We calculated the surface energy, mean nearest-neighbour distance and work function of 14 films with (111) faces with PBEsol, using VASP. The results are collected in the table.

| crystal | crystal structure | film | surface energy (J/m²) | mean nearest-neighbour distance (Å) | work function (eV) |
|---|---|---|---|---|---|
| CoCu3(111) | Cu3Au type | 6.1 Å | 1.81 | 2.480 | 4.92 |
| TiPd3(111) | Cu3Au type | 8.9 Å | 1.88 | 2.586 | 5.10 |
| Mg3Bi(111) | Cu3Au type | 7.9 Å | 0.53 | 3.177 | 3.69 |
| Cd3Au(111) | Cu3Au type | 9.8 Å | 0.53 | 2.935 | 4.44 |
| Ni3Si(111) | Cu3Au type | 8.0 Å | 2.24 | 2.418 | 5.08 |
| Ni2Si(111) | antifluorite | 12.1 Å | 1.59 | 2.247 | 4.61 |
| LuIn3(111) | Cu3Au type | 10.4 Å | 0.81 | 3.141 | 4.10 |
| Nb(111) | bcc | 8.5 Å | 2.66 | 2.673 | 3.84 |
| NiCu3(111) | Cu3Au type | 6.1 Å | 1.80 | 2.477 | 5.06 |
| NiSi2(111) | fluorite | 9.4 Å | 1.21 | 2.306 | 4.54 |
| Ni(111) | fcc | 4.0 Å | 2.27 | 2.406 | 5.19 |
| Mg2Pb(111) | antifluorite | 12.0 Å | 0.46 | 2.910 | 3.39 |
| In2Au(111) | antifluorite | 7.5 Å | 0.65 | 2.827 | 3.97 |
| VZn3(111) | Cu3Au type | 6.5 Å | 2.00 | 2.618 | 4.37 |

The mean nearest-neighbour distance ranged from 2.247 Å for Ni2Si(111) to 3.177 Å for Mg3Bi(111). The mean nearest-neighbour distance and the work function mostly moved in opposite directions: where the mean nearest-neighbour distance was larger, the work function was usually smaller.

TiPd3(111) and NiSi2(111) went against the tendency. The mean nearest-neighbour distance was larger for TiPd3(111) (2.586 Å) than for NiSi2(111) (2.306 Å), while the work function of TiPd3(111) (5.10 eV) was larger than that of NiSi2(111) (4.54 eV). The mean nearest-neighbour distance hardly separated Cd3Au(111) (2.935 Å) from Mg2Pb(111) (2.910 Å). The work function did: 4.44 eV for Cd3Au(111), 3.39 eV for Mg2Pb(111).